Crystals of space group P-43m that contain nitrogen: calculated formation energy and lattice parameter a

For 11 crystals of space group P-43m that contain nitrogen, the formation energy and lattice parameter a were calculated with LDA. The program used was VASP 6.6.1. The table below shows the results.

```
crystal  formation energy (eV/atom)   a (Å)
Al4Sb3N                     -0.2095  5.6467
In4PN3                      -0.0674  5.1670
GaIn3N4                     -0.3112  4.8217
Al4PN3                      -1.1642  4.6278
Al3SbN4                     -0.8810  4.5796
TiAl3N4                     -1.5467  4.4070
Ga4N                         0.1407  4.2588
Al3BN4                      -1.4720  4.1702
InB3N4                      -0.5412  3.9721
Mn4N                         0.0356  3.6687
Fe4N                         0.0151  3.6313
```

Al4Sb3N has the largest lattice parameter a, 5.6467 Å. Fe4N has the smallest, 3.6313 Å. There is no clear trend linking the formation energy to the lattice parameter a in this set of crystals.